# Computed band gaps for crystals with the fluorite structure

Using LDA (VWN) in FLEUR MaX-R8.1, we computed the band gaps of 7 crystals with the fluorite structure. The table summarizes what came out. Before these calculations, all structures had been relaxed with r2SCAN. Note for newcomers: the mean atomic mass column comes from the chemical formula, not from the calculations. Be aware that LDA (VWN) tends to give band gaps smaller than the measured values.

```
crystal,mean atomic mass (u),band gap (eV)
HfO2,70.16,3.6
SrF2,41.87,6.6
ZrO2,41.07,3.2
CoSi2,38.37,0.0
NiSi2,38.29,0.0
TiO2,26.62,1.0
TiH2,16.63,0.0
```

The table shows a positive tendency between band gap and mean atomic mass. A larger band gap mostly comes with a higher mean atomic mass. When TiO2 and CoSi2 are compared, the tendency is reversed: TiO2 has the larger band gap, 1.0 eV against 0.0 eV, yet its mean atomic mass is lower, 26.62 u against 38.37 u. For TiO2 1.0 eV, ZrO2 3.2 eV, HfO2 3.6 eV, where only one element changes down a group of the periodic table, the band gap increases throughout.